The table below lists the band gap and formation energy of 17 crystals of space group Cm that contain phosphorus, all calculated with PBEsol in ABINIT.

| crystal | band gap (eV) | formation energy (eV/atom) |
|---|---|---|
| KPH2SeO3 | 3.87 | −1.533 |
| Al4GaP5 | 1.45 | −0.541 |
| Al2Ga4P3N3 | 0.00 | −0.469 |
| AlGa5As2P4 | 1.31 | −0.395 |
| Ga6AsP5 | 1.40 | −0.389 |
| AlGaInP3 | 1.42 | −0.386 |
| Ga3AsP2 | 1.01 | −0.362 |
| Al4SbAs2P | 0.80 | −0.358 |
| Al3Ga3SbAs3P2 | 1.02 | −0.352 |
| Al3GaInBP6 | 0.42 | −0.326 |
| AlGaIn2AsP3 | 0.93 | −0.310 |
| Ga3In3AsP5 | 0.54 | −0.260 |
| Ga4SbAs2P | 0.00 | −0.253 |
| In4AsP3 | 0.27 | −0.200 |
| Ga2In2SbAsP2 | 0.00 | −0.158 |
| Al3Ga3Sb5P | 0.31 | −0.147 |
| In4SbAs2P | 0.00 | −0.143 |

As a rule of thumb for this set, the higher the formation energy, the smaller the band gap, with some exceptions. An example that goes the other way: the formation energy of AlGaIn2AsP3 (−0.310 eV/atom) is higher than that of Al2Ga4P3N3 (−0.469 eV/atom), and still AlGaIn2AsP3 has a larger band gap, 0.93 eV compared with 0.00 eV.